# Results for crystals of three elements: net spin moment per atom, density of states near the Fermi level and degree of spin polarisation near the Fermi level

For 10 crystals of three elements, the net spin moment per atom, density of states near the Fermi level and degree of spin polarisation near the Fermi level were calculated with WC in SIESTA. The results are given below. The calculations use geometries relaxed earlier with PBEsol. No calculation is needed for the mean atomic mass, which is fixed by the formula.

```
crystal   structure  net moment per atom (μB)  mean atomic mass (u)  DOS within 0.2 eV of the Fermi level (states/eV per atom)  degree of spin polarisation (%)
HfVO4          Cmmm                      0.17                  48.9                                                      0.553                           100.00
SrCo2P2      I4/mmm                      0.13                  53.5                                                      0.714                            28.82
CrCoGe     P6_3/mmc                      0.74                  61.2                                                      0.919                            23.96
Fe2Ni5Pt       Cmmm                      1.19                  75.0                                                      0.729                            57.92
MnNi6Pt       Fm-3m                      0.93                  75.3                                                      1.147                            47.80
CrCdSe2         R3m                      1.00                  80.6                                                      0.507                           100.00
MnInGe       P4/nmm                      0.78                  80.8                                                      0.509                            30.77
Fe2CoPt2       I4mm                      1.56                 112.2                                                      0.745                            33.13
CrPtTe2       P-3m1                      0.82                 125.6                                                      0.640                             3.64
FeCoPt2       I-4m2                      1.35                 126.2                                                      0.867                            53.69
```

Crystals with a larger net spin moment per atom tend to have a higher mean atomic mass as well, though not without exception. Compare Fe2Ni5Pt and MnInGe: the net spin moment per atom is 1.19 μB for Fe2Ni5Pt and 0.78 μB for MnInGe, so Fe2Ni5Pt has the larger net spin moment per atom. Its mean atomic mass is nevertheless lower, at 75.0 u against 80.8 u. Of the crystals in the table, Fe2CoPt2 has the largest net spin moment per atom, at 1.56 μB, and SrCo2P2 has the smallest net spin moment per atom, at 0.13 μB. The 3 crystals that contain iron have a mean net spin moment per atom of 1.37 μB, against 0.65 μB for the others.